## Computed effective electron mass and effective hole mass for a set of crystals of three elements

The table lists the effective electron mass and effective hole mass of 9 crystals of three elements, calculated with r2SCAN+SOC in the unnamed plane-wave code. All structures had been relaxed with r2SCAN before these calculations.

```
crystal            electron mass (mₑ)  hole mass (mₑ)
Si7Ge2Sn (Cm)                    0.26           0.192
HfTiS4 (P-4m2)                   0.21           0.344
AlIn2N3 (C2/m)                   0.17           0.467
LaHS (P4/nmm)                    0.44           0.503
AlGa2N3 (C2/m)                   0.25           0.659
Si7SnC8 (P3m1)                   0.39           0.738
Sr3Sn2O7 (I4/mmm)                0.34           1.346
Sr3Ti2O7 (I4/mmm)                0.64           1.422
Sr3Hf2O7 (I4/mmm)                0.52           1.452
```

A larger effective electron mass generally goes with a larger effective hole mass. Si7Ge2Sn and AlIn2N3 depart from this. Si7Ge2Sn has the larger effective electron mass (0.26 mₑ against 0.17 mₑ), yet its effective hole mass is smaller (0.192 mₑ against 0.467 mₑ). The largest effective electron mass in the table belongs to Sr3Ti2O7 (0.64 mₑ), the smallest to AlIn2N3 (0.17 mₑ). Averaged over the 3 crystals that contain oxygen, the effective electron mass is 0.50 mₑ. The remaining crystals average 0.29 mₑ.